For 9 crystals of space group Pm I ran PBE calculations in VASP 6.6.1. The table gives the resulting formation energy, density of states near the Fermi level and volume per atom.

| crystal | formation energy (eV/atom) | DOS within 0.2 eV of the Fermi level (states/eV per atom) | volume per atom (Å³) |
|---|---|---|---|
| Pd2PtIrSi4 | -0.6407 | 0.24 | 14.993 |
| NbV2CN2 | -0.7490 | 0.25 | 10.396 |
| Zn2CdCuO4 | -1.0224 | 0.29 | 13.253 |
| CoPd3Si2Ge2 | -0.4489 | 0.30 | 14.965 |
| CoPdSiGe | -0.3682 | 0.37 | 14.144 |
| In3Ag3PbSb | 0.0320 | 0.40 | 25.385 |
| TiAlGa2P4 | -0.4237 | 0.42 | 21.354 |
| Ti2Ni3PtSi2 | -0.6451 | 0.47 | 13.196 |
| Ti2Al2Cu3Ag | -0.1344 | 0.78 | 14.838 |

The volume per atom ranges from 10.396 Å³ for NbV2CN2 to 25.385 Å³ for In3Ag3PbSb. The volume per atom and the formation energy tend to rise together in this table. Compare Pd2PtIrSi4 and CoPdSiGe. The volume per atom of Pd2PtIrSi4 is larger (14.993 Å³ against 14.144 Å³), but its formation energy, -0.6407 eV/atom, is lower than that of CoPdSiGe, -0.3682 eV/atom. A further case is TiAlGa2P4 and Ti2Al2Cu3Ag. TiAlGa2P4 has a larger volume per atom than Ti2Al2Cu3Ag (21.354 Å³ vs. 14.838 Å³), while its formation energy is lower (-0.4237 eV/atom vs. -0.1344 eV/atom). The volume per atom hardly differs between Pd2PtIrSi4 (14.993 Å³) and Ti2Al2Cu3Ag (14.838 Å³). The formation energy does: -0.6407 eV/atom against -0.1344 eV/atom.

PBE usually gives volumes slightly larger than measured, and so densities slightly too low.